The table lists 8 point defects in crystals that contain tin with their maximum shift of a host atom and maximum gap near the Fermi level. I calculated all values with GFN1-xTB in tblite.

```
crystal,crystal structure,defect,max. shift of a host atom (Å),max. gap near the Fermi level (eV)
Si3SnC4,Cm,"Si vacancy (site 3 of 3), cell of 31 atoms",0.819,2.436
Si7SnC8,Pm,"Si vacancy (site 5 of 7), cell of 31 atoms",0.748,2.007
Si5SnN8,R-3m,"O interstitial, cell of 29 atoms",0.515,1.626
Si4SnC5,R3m,"Si vacancy (site 4 of 4), cell of 39 atoms",0.332,1.165
Si5SnC6,Cm,"C interstitial, cell of 25 atoms",0.554,1.125
Si2GeSnC4,Pm,"C vacancy (next to 1 Ge, 1 Si and 2 Sn), cell of 31 atoms",0.265,0.519
Si4Ge5Sn,I-4,"H interstitial, cell of 41 atoms",0.497,0.469
Si5Ge6Sn,Cm,"Sn-on-Ge antisite (site 5 of 6), cell of 36 atoms",0.162,0.274
```

I find the largest maximum gap near the Fermi level for the Si vacancy in Si3SnC4 (2.436 eV) and the smallest for the Sn-on-Ge antisite in Si5Ge6Sn (0.274 eV). As a rule, the maximum gap near the Fermi level is larger where the maximum shift of a host atom is larger, with some exceptions. Compare the C interstitial in Si5SnC6 with the O interstitial in Si5SnN8: the C interstitial in Si5SnC6 has the larger maximum shift of a host atom (0.554 Å versus 0.515 Å), but a maximum gap near the Fermi level (1.125 eV) that is smaller than that of the O interstitial in Si5SnN8 (1.626 eV).